**The elastic constant C12, density, mean nearest-neighbour distance and Debye temperature of crystals that contain lutetium**

For 7 crystals that contain lutetium, we calculated the elastic constant C12, density, mean nearest-neighbour distance and Debye temperature with rev-vdW-DF2, using CP2K, and gathered the results in the table.

| crystal | C12 (GPa) | density (g/cm³) | mean nearest-neighbour distance (Å) | elastic Debye temperature (K) |
|---|---|---|---|---|
| LuPd3 (Cu3Au type) | 121.3 | 12.319 | 2.866 | 302 |
| LuH2 (fluorite) | 69.0 | 9.547 | 2.154 | 394 |
| LuZn (CsCl type) | 54.6 | 9.615 | 2.999 | 240 |
| LuGa3 (Cu3Au type) | 44.6 | 8.695 | 2.960 | 264 |
| LuIn3 (Cu3Au type) | 42.9 | 8.980 | 3.238 | 190 |
| LuAl3 (Cu3Au type) | 38.0 | 5.851 | 2.950 | 415 |
| LuAl2 (cubic Laves) | 36.0 | 6.660 | 2.879 | 380 |

Look down the table and a trend appears: crystals whose elastic constant C12 is higher usually have a density that is higher. The trend does not hold for LuH2 and LuZn. With 69.0 GPa against 54.6 GPa, LuH2 is the one whose elastic constant C12 is higher, but its density is lower (9.547 g/cm³ against 9.615 g/cm³). No crystal in the table exceeds the elastic constant C12 of LuPd3, at 121.3 GPa, and none falls below that of LuAl2, at 36.0 GPa. Swap one element for the next one down its group and the elastic constant C12 changes, but not always in the same direction: LuAl3 38.0 GPa, LuGa3 44.6 GPa, LuIn3 42.9 GPa.